### Table of density and lattice parameter a for crystals of space group R3m that contain nitrogen

17 crystals of space group R3m that contain nitrogen. Columns: density and lattice parameter a. Values calculated with MACE-MPA-0+D3(BJ), run in MACE. Note on mean atomic mass: derived from the formula only.

```
crystal    mean atomic mass (u)  density (g/cm³)  a (Å)
MgSiN2                     20.1              3.1  3.071
Al2Ga3N5                   33.3              5.0  3.145
MgGeN2                     31.2              4.3  3.231
ZnSnN2                     53.0              6.4  3.395
Al2PN                      24.7              2.8  3.404
ScInN2                     46.9              5.2  3.507
Ga2PN                      46.1              4.9  3.514
SiGeN2                     32.2              4.1  2.956
Y3Sc4N7                    38.9              5.1  3.296
In4P3N                     70.8              5.1  4.024
ZrHfN2Cl2                  61.4              5.9  3.607
In2PN                      68.7              5.6  3.844
MgZnBrN                    45.9              5.3  3.343
CdSiN2                     42.1              5.7  3.106
GaInN2                     53.1              6.5  3.349
Y2GaInN4                   52.3              6.8  3.341
YSc2Al2N5                  30.3              4.7  3.121
```

In most rows a higher mean atomic mass goes with a larger lattice parameter a. Counterexample: mean atomic mass of CdSiN2 is higher than that of Al2PN (42.1 u, 24.7 u), yet the lattice parameter a of CdSiN2 is smaller (3.106 Å, 3.404 Å). The largest lattice parameter a belongs to In4P3N (4.024 Å) and the smallest to SiGeN2 (2.956 Å). Down the group, lattice parameter a rises at each step: Al2PN 3.404 Å, Ga2PN 3.514 Å, In2PN 3.844 Å.